For 16 crystals of three elements, the minimum direct gaps were calculated with HSE06 in the unnamed plane-wave code and collected in the table below. The crystal structures had been relaxed beforehand with PBEsol. The mean atomic mass was not a calculated result. It followed directly from the chemical formula.

\begin{tabular}{lrrr}
\hline
crystal & structure & minimum direct gap (eV) & mean atomic mass (u) \\
\hline
Sc2ReO5 & P4/n & 1.4 & 44.5 \\
Ce3ZrO8 & P4/mmm & 3.7 & 53.3 \\
Ge4Te3Se & R3m & 0.3 & 94.0 \\
YCu3S3 & R-3 & 2.6 & 53.7 \\
Y2Si2O7 & C2/m & 6.6 & 31.5 \\
YInO3 & R3c & 4.3 & 50.3 \\
Si3GeO8 & Cmmm & 6.0 & 23.7 \\
MgZn4O5 & R3m & 2.7 & 36.6 \\
NaCuSe & P4/nmm & 1.3 & 55.2 \\
ZrGeO4 & P-4m2 & 2.6 & 38.0 \\
NbBiO4 & Cmmm & 2.4 & 61.0 \\
SrMgO4 & I422 & 4.8 & 29.3 \\
HfSiO4 & Cmmm & 3.6 & 45.1 \\
MgSiO3 & R-3 & 8.1 & 20.1 \\
CsNaSe & P4/nmm & 2.4 & 78.3 \\
MgCdSe2 & P3m1 & 2.4 & 73.7 \\
\hline
\end{tabular}

MgSiO3 showed the largest minimum direct gap in the table (8.1 eV), while the smallest minimum direct gap, 0.3 eV, was found for Ge4Te3Se. The table showed a tendency for crystals of higher mean atomic mass to have a smaller minimum direct gap. Compared with Sc2ReO5, YCu3S3 had a higher mean atomic mass, 53.7 u against 44.5 u, but a larger minimum direct gap, 2.6 eV against 1.4 eV, contrary to the tendency. Ce3ZrO8 and ZrGeO4 likewise did not follow the tendency: with 53.3 u against 38.0 u, Ce3ZrO8 had the higher mean atomic mass, while its minimum direct gap was larger, at 3.7 eV against 2.6 eV for ZrGeO4. Averaged over the 4 crystals that contain silicon, the minimum direct gap was 6.1 eV, and over the rest 2.6 eV.